Using the unnamed code with r2SCAN, we computed the degree of spin polarisation near the Fermi level, density of states near the Fermi level and maximum atomic spin moment of 6 crystals that contain gold, and the table reports the results. Prior to these calculations, the structures were relaxed with PBEsol. The mean atomic mass is given for reference and follows from the formula, not from the calculations.

```
crystal	structure	degree of spin polarisation (%)	DOS within 0.2 eV of the Fermi level (states/eV per atom)	mean atomic mass (u)	max. spin moment of an atom (μB)
Mn3Au2PtSb3	P3m1	91.35	0.15	124	4.34
Fe3CoAuPd	Amm2	56.22	0.58	88	3.11
Co2AgAu	P-6m2	55.91	0.63	106	2.05
TiAu	Pmma	32.25	0.68	122	0.82
CrAu7	Fm-3m	24.30	0.27	179	3.88
Au7Mo	Fm-3m	22.93	0.39	184	2.81
```

The largest maximum atomic spin moment in the table belongs to Mn3Au2PtSb3 (4.34 μB), and the smallest to TiAu (0.82 μB). In general, the maximum atomic spin moment is smaller where the density of states near the Fermi level is higher, with some exceptions. Compared with Au7Mo, Fe3CoAuPd has a higher density of states near the Fermi level (0.58 states/eV per atom versus 0.39 states/eV per atom) but a maximum atomic spin moment that is larger (3.11 μB versus 2.81 μB), contrary to the general tendency.